We calculated maximum shift of a host atom and outward shift of the neighbours for 19 germanium vacancies in crystals that contain oxygen. The runs used MACE-MPA-0 in MACE 0.3.16. Results are in the table.

```
crystal    crystal structure                                                               defect  max. shift of a host atom (Å)  mean outward shift of neighbours (Å)
SiGeO4              P2_12_12                                         Ge vacancy, cell of 23 atoms                           0.13                                  0.06
HfGe2SnO8                I-4                           Ge vacancy (site 1 of 2), cell of 23 atoms                           0.24                                  0.21
HfGeO4                  Cmmm                                         Ge vacancy, cell of 23 atoms                           0.50                                  0.25
ZrHfGe2O8                I-4                           Ge vacancy (site 2 of 2), cell of 23 atoms                           0.16                                  0.15
Si3GeO8                 P2/m                                         Ge vacancy, cell of 71 atoms                           0.19                                  0.06
GeSnO4                  Cmmm                                         Ge vacancy, cell of 23 atoms                           0.23                                  0.15
Ti5Ge3O             P6_3/mcm                                         Ge vacancy, cell of 35 atoms                           0.12                                 -0.03
GeO2                    Pnnm  Ge vacancy, −1% biaxial strain in the (100) plane, cell of 23 atoms                           0.07                                  0.04
In2Ge2O7               Fd-3m                                         Ge vacancy, cell of 43 atoms                           0.40                                  0.23
ScNbGe2O8                I-4                           Ge vacancy (site 1 of 2), cell of 23 atoms                           0.32                                  0.18
HfSiGe2O8                 P2                           Ge vacancy (site 1 of 2), cell of 23 atoms                           0.26                                  0.13
MgCoGeO4                Imma                                         Ge vacancy, cell of 27 atoms                           0.46                                  0.29
Si2GeO6                   C2                                         Ge vacancy, cell of 35 atoms                           0.22                                 -0.09
MgZnGe2O6                 R3                           Ge vacancy (site 1 of 2), cell of 39 atoms                           0.32                                  0.24
YNbGe2O8                 I-4                           Ge vacancy (site 2 of 2), cell of 23 atoms                           0.37                                  0.21
HfTiGe2O8               Immm                                         Ge vacancy, cell of 35 atoms                           0.43                                  0.20
TiGeO4                  Cmmm                                         Ge vacancy, cell of 23 atoms                           0.41                                  0.18
SiGe3O8                 C2/m                           Ge vacancy (site 2 of 2), cell of 35 atoms                           0.13                                  0.09
MgGeO3                   R-3                                         Ge vacancy, cell of 39 atoms                           0.26                                  0.22
```

The maximum shift of a host atom ranges from 0.07 Å for the Ge vacancy in GeO2 to 0.50 Å for the Ge vacancy in HfGeO4. The trend is positive. Crystals whose outward shift of the neighbours is larger usually show a larger maximum shift of a host atom. The Ge vacancy in MgZnGe2O6 and the Ge vacancy in HfTiGe2O8 do not fit. With 0.24 Å against 0.20 Å, the Ge vacancy in MgZnGe2O6 has the larger outward shift of the neighbours. Its maximum shift of a host atom, 0.32 Å, is nonetheless smaller than that of the Ge vacancy in HfTiGe2O8, 0.43 Å. The 5 crystals that contain silicon have a mean maximum shift of a host atom of 0.19 Å. The others average 0.31 Å.